This table covers 18 zinc vacancies in crystals that contain oxygen. For each crystal it gives the outward shift of the neighbours and maximum shift of a host atom. The values come from calculations with PET-OMat-S, run in UPET 0.3.1.

```
crystal     crystal structure                                      defect  mean outward shift of neighbours (Å)  max. shift of a host atom (Å)
ZnBe3O4                  Amm2                Zn vacancy, cell of 31 atoms                                  0.00                          0.223
La2ZnNiO6                 R-3                Zn vacancy, cell of 39 atoms                                  0.02                          0.140
ZnGeO3                    R3c                Zn vacancy, cell of 39 atoms                                  0.07                          0.129
Mg4ZnO5                  R-3m                Zn vacancy, cell of 39 atoms                                  0.08                          0.094
Zn2GeO4                 I-42d                Zn vacancy, cell of 27 atoms                                  0.09                          0.164
ZnSiO3                   C2/m                Zn vacancy, cell of 29 atoms                                  0.11                          0.268
MgZnO2                   C2/m                Zn vacancy, cell of 47 atoms                                  0.14                          0.146
Mg3Zn2O5               I4/mmm                Zn vacancy, cell of 49 atoms                                  0.14                          0.163
ZnCO3                    R-3c                Zn vacancy, cell of 39 atoms                                  0.15                          0.207
ZnCdSnO4                 Imma                Zn vacancy, cell of 27 atoms                                  0.15                          0.162
ScZnAlO4                  R3m                Zn vacancy, cell of 27 atoms                                  0.17                          0.172
ZnO               zinc blende                Zn vacancy, cell of 31 atoms                                  0.22                          0.221
Zn3CdO4                  Amm2  Zn vacancy (site 2 of 2), cell of 31 atoms                                  0.25                          0.511
MgZn4CdO6                P3m1  Zn vacancy (site 3 of 4), cell of 35 atoms                                  0.25                          0.258
ZnCdO2                   P3m1  Zn vacancy (site 1 of 2), cell of 31 atoms                                  0.25                          0.271
MgZn5O6                  P3m1  Zn vacancy (site 3 of 5), cell of 35 atoms                                  0.29                          0.409
MgZn5Cd2O8               P3m1  Zn vacancy (site 3 of 5), cell of 47 atoms                                  0.29                          0.312
MgZn3O4                  P3m1  Zn vacancy (site 6 of 6), cell of 47 atoms                                  0.33                          0.371
```

Among these crystals, the outward shift of the neighbours is largest for the Zn vacancy in MgZn3O4 (0.33 Å). It is smallest for the Zn vacancy in ZnBe3O4 (0.00 Å). Where the outward shift of the neighbours is larger, the maximum shift of a host atom is usually larger too. The Zn vacancy in MgZnO2 and the Zn vacancy in ZnBe3O4 form an exception. The Zn vacancy in MgZnO2 has the larger outward shift of the neighbours of the two, with 0.14 Å against 0.00 Å. Its maximum shift of a host atom, however, is smaller, with 0.146 Å against 0.223 Å. The tendency also fails for the Zn vacancy in ScZnAlO4 and the Zn vacancy in ZnSiO3. Here the Zn vacancy in ScZnAlO4 has a larger outward shift of the neighbours (0.17 Å versus 0.11 Å). Its maximum shift of a host atom, however, is smaller (0.172 Å versus 0.268 Å). The 5 crystals that contain cadmium have a mean outward shift of the neighbours of 0.24 Å. The remaining crystals have a mean of 0.14 Å.